**Films that contain chlorine, calculated minimum direct gap, electron affinity and ionisation energy**

Below are minimum direct gap, electron affinity and ionisation energy of 9 films that contain chlorine, all computed with HSE06@PBE in GPAW. Structural relaxation used a different method, PBEsol.

```
crystal,crystal structure,film,minimum direct gap (eV),electron affinity (eV),ionisation energy (eV)
SrClF(11-20),P6_3/mmc,4.1 Å,7.2,1.63,8.831
SrCl2(111),fluorite,12.0 Å,6.9,1.63,8.226
BaSrCl4(101),P4/mmm,12.3 Å,6.5,1.59,8.116
K4NaCl5(001),I4/m,12.3 Å,6.3,1.02,7.291
ZnCl2(100),Pna2_1,6.4 Å,5.9,2.59,8.532
LiAgCl2(110),P4/mmm,13.3 Å,4.5,3.17,5.963
Li2HCl(11-20),R-3m,5.0 Å,4.4,1.48,5.817
Cs2SnCl6(110),Fm-3m,14.6 Å,4.0,4.17,8.203
Ca2NCl(11-20),R-3m,5.4 Å,1.6,1.89,3.391
```

The minimum direct gap is mostly larger where the ionisation energy is higher. Against this tendency, the ionisation energy of ZnCl2(100) exceeds that of BaSrCl4(101) (8.532 eV against 8.116 eV), while its minimum direct gap is smaller: 5.9 eV against 6.5 eV. Ionisation energy barely separates SrCl2(111) from Cs2SnCl6(110) (8.226 eV, 8.203 eV). Minimum direct gap does: 6.9 eV against 4.0 eV. Minimum direct gap ranges from 1.6 eV for Ca2NCl(11-20) to 7.2 eV for SrClF(11-20).